## Elastic constant C44, elastic constant C12 and Young's modulus of crystals of three elements

Listed here are 19 crystals of three elements with their elastic constant C44, elastic constant C12 and Young's modulus, calculated at the SevenNet-0 level using SevenNet. The column of mean atomic masses is derived from the formulas alone.

```
crystal            mean atomic mass (u)  C44 (GPa)  C12 (GPa)  Young's modulus (GPa)
Co2NiGe6 (P-3m1)                   68.0       14.7     101.36                  48.13
Zn5Te4Se (R3m)                     91.6       14.4      33.57                  44.07
AlInO3 (R3m)                       38.0       91.4     144.18                 201.62
Sc3InN4 (Pm-3m)                    38.2      107.5     138.33                 260.71
NiAgSn2 (P-3m1)                   101.0       29.8      77.34                  58.93
AlCoRh2 (P-3m1)                    72.9       53.6     116.17                  72.95
NiPdSi (P3m1)                      64.4       29.6     192.44                  53.79
AlCuAg (P3m1)                      66.1       23.8      93.65                  57.96
HfWN (P3m1)                       125.4       75.7     190.60                 206.92
CoNiCu (P3m1)                      60.4       35.4     146.52                 135.85
Hf3V2N5 (R-3m)                     70.7       79.5     230.95                 194.87
ZrMo3N4 (P-6m2)                    54.4       58.8     256.66                 150.16
Al2CuIr (P4/mmm)                   77.4       39.8     147.17                  59.55
Ba2ZnS3 (P-6)                      72.7        6.8      31.98                  23.30
TaW3C2 (P6_3/mmc)                 126.1       32.9     204.20                  72.77
Co2RhMo (P3m1)                     79.2       33.0     224.97                 107.81
Mg4CuS5 (I4/mmm)                   32.1       34.6      41.55                  86.22
Fe2Co3Pt3 (P-4m2)                 109.2       52.3     187.68                 120.33
Ga3SbP2 (P3m1)                     65.5       18.6      42.26                  59.20
```

Where one crystal has a higher Young's modulus than another, its elastic constant C44 is in most cases higher too. Compared with AlCoRh2, CoNiCu has a higher Young's modulus, 135.85 GPa against 72.95 GPa. Its elastic constant C44, however, is lower: 35.4 GPa for CoNiCu and 53.6 GPa for AlCoRh2. Another case I found runs against the trend as well. For Co2RhMo the Young's modulus is 107.81 GPa and for Al2CuIr it is 59.55 GPa, so Co2RhMo has the higher Young's modulus. Even so, the elastic constant C44 of Co2RhMo, 33.0 GPa, is lower than that of Al2CuIr, 39.8 GPa. Of the crystals in the table, 4 contain nitrogen. Their mean Young's modulus is 203.16 GPa, compared with 80.17 GPa for the remaining ones. Among these crystals, the Young's modulus reaches its maximum of 260.71 GPa for Sc3InN4 and its minimum of 23.30 GPa for Ba2ZnS3.